Summary of density, net spin moment per atom and lattice parameter a for crystals with the spinel structure that contain oxygen

The following table contains calculated values of the density, net spin moment per atom and lattice parameter a for 13 crystals with the spinel structure that contain oxygen. The calculations were performed in VASP with PBEsol. The mean atomic mass is included for reference. It is determined by the formula, not by the calculations.

```
crystal  density (g/cm³)  net moment per atom (μB)  a (Å)  mean atomic mass (u)
Mn2SiO4            4.622                       1.4  8.342                  28.9
VCr2O4             4.993                       1.2  8.351                  31.3
Mn2CoO4            5.817                       1.0  8.101                  33.3
Cr2CdO4            5.879                       0.9  8.589                  40.1
Co2GeO4            6.041                       0.9  8.241                  36.4
LiCr2O4            4.264                       0.7  8.168                  25.0
FeCo2O4            6.103                       0.6  8.028                  34.0
ZnCu2O4            5.993                       0.5  8.284                  36.6
AlNi2O4            5.272                       0.4  8.067                  29.8
Fe2CuO4            6.083                       0.4  8.054                  34.2
In2CuO4            6.682                       0.1  8.922                  51.0
Co2CuO4            6.353                       0.1  8.006                  35.1
Ni2CuO4            6.166                       0.1  8.081                  35.0
```

In general, crystals with a larger net spin moment per atom have a lower density, although the relation is not strict. This does not hold for Co2GeO4 and AlNi2O4. The net spin moment per atom is 0.9 μB for Co2GeO4 and 0.4 μB for AlNi2O4, whereas the density is 6.041 g/cm³ for Co2GeO4 and 5.272 g/cm³ for AlNi2O4, so that the density of Co2GeO4 is higher. A mean net spin moment per atom of 0.2 μB is obtained for the 5 crystals that contain copper, against 0.9 μB for all others.